This table covers 6 films with (110) faces that contain oxygen. The electron affinity and band gap shown for each were calculated with SCAN, with VASP as the code. The crystal structures used here had been relaxed beforehand with PBEsol.

```
crystal         crystal structure    film  electron affinity (eV)  band gap (eV)
MgWO4(110)               I4_1/amd   7.1 Å                     3.3          4.200
SiGeO4(110)                I4_1md   8.6 Å                     5.3          3.597
HfTiO4(110)                I4_1md   9.4 Å                     4.6          3.348
ZnBeO2(110)                 I-42d   9.0 Å                     3.4          3.237
Na2ZnGeO4(110)             C222_1  10.9 Å                     2.6          3.178
SnO2(110)                  rutile   6.7 Å                     6.6          1.503
```

For the band gap, the range runs from 1.503 eV for SnO2(110) up to 4.200 eV for MgWO4(110). For this set of crystals, knowing the band gap tells us little about the electron affinity.